For 9 films with (10-10) faces, the ionisation energy and surface energy were calculated with PBEsol using VASP 6.6.1, and the results are collected in the following table.

```
crystal	crystal structure	film	ionisation energy (eV)	surface energy (J/m²)
AlInO3(10-10)	P6_3/mmc	11.3 Å	5.62	1.09
ScAuO2(10-10)	P6_3/mmc	13.9 Å	5.16	0.78
Li2HfF6(10-10)	P-31m	12.9 Å	8.79	0.28
AlAs(10-10)	wurtzite	6.9 Å	5.43	0.70
Al6SbAs3P2(10-10)	P31m	18.1 Å	5.30	0.79
BeO(10-10)	wurtzite	4.7 Å	6.91	1.19
ZnO(10-10)	wurtzite	8.4 Å	5.86	0.99
Pb3Te2Se(10-10)	P-3m1	7.8 Å	4.69	0.43
WTeO6(10-10)	R-3	5.9 Å	8.56	0.88
```

Within this set, the ionisation energy of a crystal gives little indication of its surface energy. The 5 crystals that contain oxygen have a mean surface energy of 0.99 J/m², while the mean for the remaining crystals is 0.55 J/m². The surface energy ranges from 0.28 J/m² for Li2HfF6(10-10) to 1.19 J/m² for BeO(10-10).